Calculated change in volume per atom and distance to the site's neighbours for point defects in crystals that contain titanium

This file covers 13 point defects in crystals that contain titanium. Their change in volume per atom and distance to the site's neighbours are results of calculations with SevenNet-l3i5 in SevenNet 0.13.0, not measured values.

```
crystal    crystal structure                                            defect  change in volume (%)  mean distance to neighbours (Å)
SrTiO3      cubic perovskite                                            25% In                   5.6                             2.12
Ti3NbO8                 Pmm2                        Bi-doped, cell of 24 atoms                   4.4                             2.29
TiNbPb2O6               Pmm2                                           8.33% N                   3.2                             2.06
TiSiC2                  P3m1                        As-doped, cell of 48 atoms                   2.8                             2.41
TiAl3                 I4/mmm                                          8.33% In                   2.7                             2.92
Ti3MnO8               P6_3mc                        Sn-doped, cell of 24 atoms                   2.6                             2.09
Sr2TiO4               I4/mmm                        Sc-doped, cell of 35 atoms                   2.1                             2.08
BaTiO3                  Pmm2  5.56% C, +1.5% biaxial strain in the (100) plane                   1.6                             2.00
KLaTi2O6              P4/mmm                        Ba-doped, cell of 40 atoms                   1.3                             2.80
TiNb4AlC2              P-6m2                        Pb-doped, cell of 32 atoms                   1.3                             3.04
ZrTiPb2O6               Pmm2                         F-doped, cell of 30 atoms                   1.2                             2.14
TiNiBi2S6                 R3                        Hg-doped, cell of 40 atoms                  −1.1                             3.02
TiSiO4                 F-43m                        Al-doped, cell of 24 atoms                  −1.9                             1.75
```

Within the table, the change in volume per atom is largest for SrTiO3 with 25% In, at 5.6 %, and smallest for Al-doped TiSiO4, at −1.9 %. The values of the distance to the site's neighbours and of the change in volume per atom appear unrelated across these crystals. SrTiO3 with 25% In and F-doped ZrTiPb2O6 have nearly the same distance to the site's neighbours (2.12 Å and 2.14 Å) but clearly different values of the change in volume per atom (5.6 % and 1.2 %).